The table lists the calculated minimum direct gap and birefringence of 7 crystals of space group R3m, obtained with PBE in Quantum ESPRESSO 7.5.

| crystal | minimum direct gap (eV) | birefringence, extraordinary less ordinary index |
|---|---|---|
| NaNbO3 | 3.4 | -0.108 |
| MgAl2O4 | 4.4 | -0.006 |
| RbClO3 | 5.3 | -0.116 |
| RbBrO3 | 4.0 | -0.142 |
| Na3SI | 2.5 | 0.000 |
| AgNO3 | 2.2 | -0.344 |
| RbIO3 | 2.9 | -0.136 |

No clear relation between birefringence and minimum direct gap appears in these data. The birefringence does not follow one direction along RbClO3 -0.116, RbBrO3 -0.142, RbIO3 -0.136, in which one element moves down its group.